### Volume per atom and density in a set of crystals that contain titanium

For 8 crystals that contain titanium, the volume per atom and density were calculated with revPBE+D4 using VASP 6.6.1, and the results are collected in the table below. Unlike the other columns, the mean atomic mass is taken from the formula rather than from the calculations.

<table>
<tr><th>crystal</th><th>volume per atom (Å³)</th><th>density (g/cm³)</th><th>mean atomic mass (u)</th></tr>
<tr><td>TiO2 (I4_1/amd)</td><td>11.4</td><td>3.88</td><td>26.62</td></tr>
<tr><td>TiSi2 (Fddd)</td><td>13.6</td><td>4.25</td><td>34.68</td></tr>
<tr><td>TiC (WC type)</td><td>10.6</td><td>4.71</td><td>29.94</td></tr>
<tr><td>TiB2 (P6/mmm)</td><td>8.2</td><td>4.72</td><td>23.16</td></tr>
<tr><td>TiC (rock salt)</td><td>9.9</td><td>5.02</td><td>29.94</td></tr>
<tr><td>TiSe2 (CdI2 type)</td><td>20.7</td><td>5.51</td><td>68.60</td></tr>
<tr><td>BaTiO3 (P4mm)</td><td>13.3</td><td>5.84</td><td>46.64</td></tr>
<tr><td>TiTe2 (CdI2 type)</td><td>25.4</td><td>6.59</td><td>101.02</td></tr>
</table>

- Of the crystals listed, TiTe2 has the largest volume per atom, at 25.4 Å³, and TiB2 the smallest volume per atom, at 8.2 Å³.
- On balance, a higher mean atomic mass goes with a larger volume per atom in this set.
- TiC (rock salt) and TiO2 illustrate an exception: the mean atomic mass of TiC (rock salt) (29.94 u) is higher than that of TiO2 (26.62 u), but the volume per atom of TiC (rock salt) (9.9 Å³) is smaller than that of TiO2 (11.4 Å³).